For 10 films that contain antimony, the surface energy, electron affinity, mean nearest-neighbour distance and minimum direct gap were computed at the LDA level with SIESTA 5.4.2. The results are collected in the table.

| crystal | crystal structure | film | surface energy (J/m²) | electron affinity (eV) | mean nearest-neighbour distance (Å) | minimum direct gap (eV) |
|---|---|---|---|---|---|---|
| K5Ba2Sb3(100) | I4/mmm | 11.6 Å | 0.43 | 1.7 | 3.408 | 0.53 |
| GaInBiSb(11-20) | R3m | 9.1 Å | 0.46 | 3.9 | 2.718 | 0.58 |
| GaInSb2(11-20) | P3m1 | 8.9 Å | 0.50 | 3.9 | 2.670 | 1.18 |
| InSb(11-20) | wurtzite | 6.9 Å | 0.51 | 4.3 | 2.801 | 1.07 |
| ZnSiSb2(11-20) | P3m1 | 4.3 Å | 0.53 | 4.3 | 2.511 | 0.94 |
| ZnSnSb2(11-20) | R3m | 4.4 Å | 0.54 | 4.4 | 2.660 | 0.79 |
| GaSb(110) | zinc blende | 17.1 Å | 0.67 | 4.1 | 2.628 | 0.58 |
| CaZn2Sb2(11-20) | P-3m1 | 8.8 Å | 0.69 | 3.2 | 2.726 | 0.88 |
| Ca4SbPO(100) | I4mm | 4.5 Å | 0.90 | 0.6 | 2.471 | 1.66 |
| VGe2Sb(11-20) | R3m | 3.6 Å | 0.92 | 4.6 | 2.408 | 0.40 |

The largest mean nearest-neighbour distance in the table is found for K5Ba2Sb3(100) (3.408 Å), the smallest for VGe2Sb(11-20) (2.408 Å). Crystals with a higher surface energy tend to have a smaller mean nearest-neighbour distance. This tendency is not followed by CaZn2Sb2(11-20) and ZnSiSb2(11-20). Although CaZn2Sb2(11-20) has the higher surface energy (0.69 J/m² against 0.53 J/m²), its mean nearest-neighbour distance is larger (2.726 Å against 2.511 Å).